The table below holds 15 crystals of three elements. Its columns give the band gap and formation energy. The values come from calculations with r2SCAN+D3(BJ) in GPAW. Note the difference in origin: the mean atomic mass is set by the formula, while the other values are calculated.

| crystal | structure | band gap (eV) | formation energy (eV/atom) | mean atomic mass (u) |
|---|---|---|---|---|
| NbW3Se8 | Pmm2 | 0.00 | -0.713 | 106.3 |
| W2Se3S | P2_1/m | 1.06 | -0.721 | 106.1 |
| Sb4Te3S3 | C2/m | 0.00 | -0.177 | 96.6 |
| Re2SeS3 | P-3m1 | 0.00 | -0.365 | 91.3 |
| In3As2P | I-4m2 | 0.46 | -0.371 | 87.5 |
| Li2TlSb | Heusler | 0.44 | -0.489 | 85.0 |
| NbW3S8 | Pm | 0.00 | -0.906 | 75.1 |
| ZrHf2S6 | P-3m1 | 1.21 | -1.900 | 71.2 |
| Ga3AsP2 | P3m1 | 1.69 | -0.475 | 57.7 |
| Mg2AsBr | R3m | 0.55 | -0.932 | 50.9 |
| ZnGa2S4 | I-4 | 2.97 | -0.961 | 47.6 |
| TiMoS4 | Cm | 0.00 | -1.169 | 45.3 |
| ScHO2 | P6_3/mmc | 4.24 | -2.785 | 19.5 |
| B4PN3 | R-3m | 2.93 | -0.803 | 14.5 |
| AlB7N8 | Fmm2 | 4.27 | -1.152 | 13.4 |

Crystals with a higher mean atomic mass mostly have a smaller band gap. This is a tendency, not a strict rule. An exception appears with W2Se3S and TiMoS4. Of the two, W2Se3S has the higher mean atomic mass: 106.1 u versus 45.3 u. Its band gap, however, is larger: 1.06 eV versus 0.00 eV.